Crystals that contain aluminium, computed formation energy and mean nearest-neighbour distance

Calculated formation energy and mean nearest-neighbour distance for 9 crystals that contain aluminium follow. Method: PET-OMat-S, program: UPET.

```
crystal	formation energy (eV/atom)	mean nearest-neighbour distance (Å)
Al7Cu (R-3m)	-0.031	2.74
ZnCrAlS4 (Imma)	-0.901	2.37
AlAuSeS (R3m)	-0.352	2.59
AlAu (Cmmm)	-0.291	2.67
AlAuTe2 (P-3m1)	-0.113	2.90
Al2CuIr (P4/mmm)	-0.570	2.59
AlGa3As2P2 (Fmm2)	-0.411	2.42
Mg5Al (P2/m)	0.016	3.05
Al7GaN8 (P4/mmm)	-1.120	2.03
```

In most pairs of crystals, the one with the larger mean nearest-neighbour distance also has the higher formation energy. AlAuTe2 and Al7Cu break the pattern. Mean nearest-neighbour distance: 2.90 Å for AlAuTe2, 2.74 Å for Al7Cu. Formation energy: -0.113 eV/atom for AlAuTe2, -0.031 eV/atom for Al7Cu, so the formation energy of AlAuTe2 is lower.